**Table of effective hole mass, mean nearest-neighbour distance and bulk modulus for crystals that contain cadmium**

The 8 crystals that contain cadmium in the table come with their effective hole mass, mean nearest-neighbour distance and bulk modulus. These are PBE results from the unnamed code.

```
crystal             hole mass (mₑ)  mean nearest-neighbour distance (Å)  bulk modulus (GPa)
Zn3CdSeS3 (Amm2)               0.3                               2.4134                  60
Mg2ZnCdS4 (Pm)                 0.6                               2.4247                  57
MgZnCd2S4 (Amm2)               0.5                               2.4357                  53
Mg2ZnCdSe4 (Pm)                0.4                               2.5510                  47
Mg2Cd2TeSe3 (P3m1)             0.4                               2.6507                  41
CdSnPb4Te6 (P-3m1)             0.2                               3.2103                  40
MgZn2CdTe4 (P-4m2)             0.2                               2.7290                  38
Ga2CdSe4 (I-4)                 0.3                               2.4880                  32
```

Where the mean nearest-neighbour distance is larger, the bulk modulus is usually lower. Mg2Cd2TeSe3 breaks the pattern when set beside Ga2CdSe4. Its mean nearest-neighbour distance is larger (2.6507 Å against 2.4880 Å). Its bulk modulus, however, is higher (41 GPa against 32 GPa).

The mean bulk modulus is 57 GPa for the 3 crystals that contain sulfur. It is 40 GPa for all other entries. The highest bulk modulus in the table belongs to Zn3CdSeS3, at 60 GPa. The lowest belongs to Ga2CdSe4, at 32 GPa.